Calculated band gaps of crystals of four elements

The band gaps of 10 crystals of four elements were calculated with PBEsol+D3(BJ) by means of Quantum ESPRESSO. The values are reported in the table below. The crystal structures had been relaxed beforehand with PBEsol. It should be borne in mind that the mean atomic mass is determined by the chemical formula alone and was not calculated.

| crystal | band gap (eV) | mean atomic mass (u) |
|---|---|---|
| La8SeS7O4 (P1) | 2.119 | 73.93 |
| Na3SbAs2Br2 (Fmm2) | 0.000 | 62.55 |
| Cs2Ga2Br3Cl3 (Fmm2) | 0.833 | 75.13 |
| CaMgC2O6 (R-3) | 5.055 | 18.44 |
| CaZnC2O6 (R-3) | 4.035 | 22.55 |
| Cs2Tl2Br3Cl3 (Fmm2) | 0.356 | 102.06 |
| MgCdSn2O6 (R3) | 1.708 | 47.01 |
| ZnCdTeSe (P3m1) | 0.649 | 96.09 |
| Cs2Al2Br3Cl3 (Fmm2) | 1.256 | 66.58 |
| Li2Mg2AsP (P-4m2) | 1.177 | 28.06 |

The band gap ranges from 0.000 eV for Na3SbAs2Br2 to 5.055 eV for CaMgC2O6. Crystals with a larger band gap tend to have a lower mean atomic mass. The tendency does not hold for La8SeS7O4 and Li2Mg2AsP. Here La8SeS7O4 has the larger band gap (2.119 eV, against 1.177 eV for Li2Mg2AsP), but its mean atomic mass, 73.93 u, is higher than the 28.06 u found for Li2Mg2AsP. The mean band gap is 3.229 eV among the 4 crystals that contain oxygen and 0.712 eV among the remaining ones.